Calculated density and minimum direct gap are given for 13 crystals that contain tellurium, using rev-vdW-DF2 as implemented in VASP. Mean atomic mass is derived from composition, not from the calculations.

| crystal | structure | density (g/cm³) | mean atomic mass (u) | minimum direct gap (eV) |
|---|---|---|---|---|
| La2BeSb2Te | P-6m2 | 4.772 | 109.66 | 0.79 |
| TeSe2 | C2/m | 4.947 | 95.18 | 0.82 |
| NbAlTe4 | I222 | 5.021 | 105.05 | 0.59 |
| BTe | R-3m | 5.557 | 69.20 | 2.33 |
| Ge7SnTe3Se5 | Pm | 5.658 | 87.80 | 0.60 |
| Sn8TeSe7 | Cm | 6.047 | 101.88 | 0.69 |
| IrTe6Cl3 | R-3c | 6.050 | 106.42 | 1.25 |
| Ge2Sb4Te5Se3 | Cm | 6.142 | 107.66 | 0.40 |
| BiSb3Te2Se4 | Cm | 6.478 | 114.53 | 0.25 |
| Mo4Te2Se3S3 | P3m1 | 6.535 | 81.01 | 0.80 |
| SnPb3Te2Se2 | Pm | 7.498 | 144.18 | 0.25 |
| W2TeS3 | Pmn2_1 | 8.148 | 98.58 | 0.71 |
| W2TeS3 | C2/m | 8.272 | 98.58 | 1.29 |

- A larger minimum direct gap mostly goes with a lower mean atomic mass, though not in every case.
- This does not hold for IrTe6Cl3 and Ge7SnTe3Se5: IrTe6Cl3 has the larger minimum direct gap (1.25 eV against 0.60 eV), but its mean atomic mass is higher (106.42 u against 87.80 u).
- On average, minimum direct gap is 0.54 eV for the 7 crystals that contain selenium and 1.16 eV for the rest.

No conclusion on whether these crystals can be made follows from the calculations, and some have never been made.